A survey of point defects in crystals that contain hafnium by calculated outward shift of the neighbours and maximum shift of a host atom

In what follows, 9 point defects in crystals that contain hafnium are compared by their outward shift of the neighbours and maximum shift of a host atom, all calculated with PET-MAD-S 1.6 in UPET.

| crystal | crystal structure | defect | mean outward shift of neighbours (Å) | max. shift of a host atom (Å) |
|---|---|---|---|---|
| HfW2 | cubic Laves | W vacancy, cell of 23 atoms | -0.1 | 0.085 |
| HfTiSi2 | Pmc2_1 | Ti vacancy (site 1 of 2), cell of 31 atoms | -0.1 | 0.101 |
| Hf2NbC3 | I4/mmm | Nb-on-Hf antisite, cell of 30 atoms | 0.0 | 0.031 |
| Zr4Hf3Sn | Pmm2 | Zr-on-Hf antisite (site 3 of 3), cell of 32 atoms | 0.0 | 0.009 |
| Hf3InN4 | Pm-3m | In vacancy, cell of 31 atoms | 0.0 | 0.071 |
| Hf4BN3 | Pm-3m | N vacancy, cell of 31 atoms | 0.0 | 0.049 |
| HfTi4N5 | R-3m | N vacancy (site 2 of 3), cell of 39 atoms | 0.1 | 0.066 |
| HfC | rock salt | Hf vacancy, cell of 31 atoms | 0.1 | 0.080 |
| Zr2HfTaS8 | – | Zr vacancy (site 1 of 2), sheet, cell of 23 atoms | 0.1 | 0.171 |

Judging from this table, the outward shift of the neighbours says little about the maximum shift of a host atom. At the top of the range in maximum shift of a host atom stands the Zr vacancy in Zr2HfTaS8 with 0.171 Å, while the Zr-on-Hf antisite in Zr4Hf3Sn, with 0.009 Å, sits at the bottom.